Results for point defects in crystals that contain aluminium: distance to the site's neighbours and change in volume per atom

Below: distance to the site's neighbours and change in volume per atom for 16 point defects in crystals that contain aluminium, as calculated with PET-OMat-S in UPET.

```
crystal,crystal structure,defect,mean distance to neighbours (Å),change in volume (%)
Al5GaN6,R3,16.7% C,1.97,2.92
NbAlPb2O6,P4/mmm,16.7% F,2.03,1.99
MgAl2O4,Cmcm,"Zn-doped, cell of 70 atoms",2.10,1.24
AlBSbN,R3m,14.3% Zn,2.23,0.47
Al2GaInO6,Cm,"Pb-doped, cell of 40 atoms",2.28,1.55
YAlInN3,P3m1,"Zn-doped, cell of 54 atoms",2.31,0.68
Al6Ga2P3N5,R3m,"Ge-doped, cell of 48 atoms",2.37,0.25
AlGa4P5,I-4m2,20% Ge,2.54,3.28
Mn3AlIr4,Im-3m,"Si-doped, cell of 32 atoms",2.57,-0.11
AlGa2As3,P3m1,"Bi-doped, cell of 24 atoms",2.67,2.98
Al4As3P,Pmm2,"Te-doped, cell of 32 atoms",2.71,1.41
MnAl12,Im-3,"Si-doped, cell of 26 atoms",2.76,-0.86
AlGa2In2Sb5,Imm2,"Cd-doped, cell of 30 atoms",2.83,0.91
AlPtMo6,Pm-3,"In-doped, cell of 32 atoms",2.85,1.08
Al4CuRu,I422,6.25% Cd,3.11,2.92
SrAl2,cubic Laves,25% Ba,3.52,2.53
```

No clear tendency linked the distance to the site's neighbours to the change in volume per atom among these crystals.